**Computed band gaps for a set of crystals that contain boron**

Here we compare 6 crystals that contain boron in terms of their band gaps. The values were computed with LDA (VWN), using FLEUR. These calculations start from structures previously relaxed with PBEsol. The mean atomic mass is included for reference. It comes from the formula, not from the calculations.

```
crystal  structure  mean atomic mass (u)  band gap (eV)
Al2BN3        P3m1                    18            3.0
InBN2        I-42d                    38            1.9
B3AsP2       I-4m2                    28            1.0
Mo5B6         Cmmm                    50            0.0
TaMoB4        Pmmm                    53            0.0
V5PbB2      I4/mcm                    60            0.0
```

Crystals with a higher mean atomic mass mostly show a smaller band gap, even if a few do not follow this pattern. A counterexample is provided by InBN2 and B3AsP2. With a mean atomic mass of 38 u, InBN2 lies above B3AsP2 at 28 u, but its band gap, at 1.9 eV, is larger than the 1.0 eV found for B3AsP2.